Results for volume per atom and Young's modulus of crystals of space group Amm2

Below, 9 crystals of space group Amm2 are listed together with their volume per atom and Young's modulus, which were obtained from PET-MAD-S 1.6 calculations in UPET.

| crystal | volume per atom (Å³) | Young's modulus (GPa) |
|---|---|---|
| W2Si3Ge | 13.761 | 383.0 |
| Ti3VSi8 | 13.735 | 245.5 |
| ZrNbSi4 | 15.733 | 214.7 |
| AlInB2P4 | 16.773 | 165.9 |
| HfTi8 | 17.688 | 142.2 |
| Si14GeSn | 21.111 | 125.7 |
| Al4As3P | 22.314 | 104.7 |
| Ge7Pb | 25.348 | 71.8 |
| AlIn3Sb2P2 | 28.637 | 67.1 |

The volume per atom ranges from 13.735 Å³ for Ti3VSi8 to 28.637 Å³ for AlIn3Sb2P2. Where the volume per atom is larger, the Young's modulus is mostly lower. This tendency is not followed by W2Si3Ge and Ti3VSi8. Although W2Si3Ge has the larger volume per atom (13.761 Å³, compared with 13.735 Å³ for Ti3VSi8), its Young's modulus of 383.0 GPa is higher than the 245.5 GPa of Ti3VSi8.